# Band gap, density, volume per atom and Debye temperature of crystals that contain oxygen

We consider 9 crystals that contain oxygen. Their band gap, density, volume per atom and Debye temperature were calculated with SIESTA at the vdW-DF-cx level and are listed below.

```
crystal    structure  band gap (eV)  density (g/cm³)  volume per atom (Å³)  elastic Debye temperature (K)
TiO2          rutile          1.833             4.23                 10.45                            728
Li2TaSbO6         R3          2.633             6.40                 10.71                            583
KLaSn2O6      P4/mmm          0.866             6.13                 13.85                            511
InWO4           Cmmm          0.000             8.16                 12.31                            424
ZnO         wurtzite          0.919             5.60                 12.07                            368
Ca3PbO         Pm-3m          0.000             5.11                 22.33                            364
Li2BiSbO6         R3          1.230             5.97                 12.26                            345
Sr3PbO         Pm-3m          0.000             5.98                 27.00                            281
Ba3PbO         Pm-3m          0.000             6.55                 32.19                            214
```

As the volume per atom increases, the Debye temperature mostly decreases. Compare KLaSn2O6 with ZnO. The volume per atom is larger for KLaSn2O6 (13.85 Å³, against 12.07 Å³), while the Debye temperature of KLaSn2O6 is higher (511 K, against 368 K). Separating the 3 crystals that contain lead from the others gives mean Debye temperatures of 286 K and 493 K, respectively. Along Ca3PbO 364 K, Sr3PbO 281 K, Ba3PbO 214 K, where one element descends its group, the Debye temperature falls steadily. The Debye temperature ranges from 214 K for Ba3PbO to 728 K for TiO2.